## Calculated density of states near the Fermi level, maximum atomic spin moment and degree of spin polarisation near the Fermi level for crystals that contain boron

The table below lists the density of states near the Fermi level, maximum atomic spin moment and degree of spin polarisation near the Fermi level of 10 crystals that contain boron, which I calculated with LDA in SIESTA. The crystal structures were relaxed beforehand with PBEsol. The column with the mean atomic mass comes from the formula alone.

| crystal | DOS within 0.2 eV of the Fermi level (states/eV per atom) | max. spin moment of an atom (μB) | degree of spin polarisation (%) | mean atomic mass (u) |
|---|---|---|---|---|
| CoNiB (Fmmm) | 0.822 | 0.3 | 2.2 | 42.81 |
| FeNiB (Ima2) | 0.816 | 1.8 | 34.9 | 41.78 |
| MnCoB2 (P2_1/m) | 0.733 | 1.4 | 34.8 | 33.87 |
| Co2B (I4/mcm) | 1.122 | 0.8 | 48.0 | 42.89 |
| FeNiB (Fmmm) | 0.918 | 1.4 | 10.3 | 41.78 |
| FeCoB (Fmmm) | 0.912 | 1.7 | 21.5 | 41.86 |
| MnCoB2 (I-4m2) | 0.666 | 1.3 | 39.7 | 33.87 |
| FeCoB2 (P2_1/m) | 0.697 | 1.0 | 66.5 | 34.10 |
| FePtB (Ima2) | 0.767 | 2.2 | 47.1 | 87.25 |
| MnCoB2 (Pmn2_1) | 0.567 | 1.5 | 39.9 | 33.87 |

In general, a higher density of states near the Fermi level goes with a higher mean atomic mass in this set, with some exceptions. Not every crystal fits. Compared with FePtB, FeNiB (Fmmm) has a higher density of states near the Fermi level (0.918 states/eV per atom versus 0.767 states/eV per atom) but a lower mean atomic mass (41.78 u versus 87.25 u). Co2B has the highest density of states near the Fermi level in the table, at 1.122 states/eV per atom, and MnCoB2 (Pmn2_1) the lowest density of states near the Fermi level, at 0.567 states/eV per atom.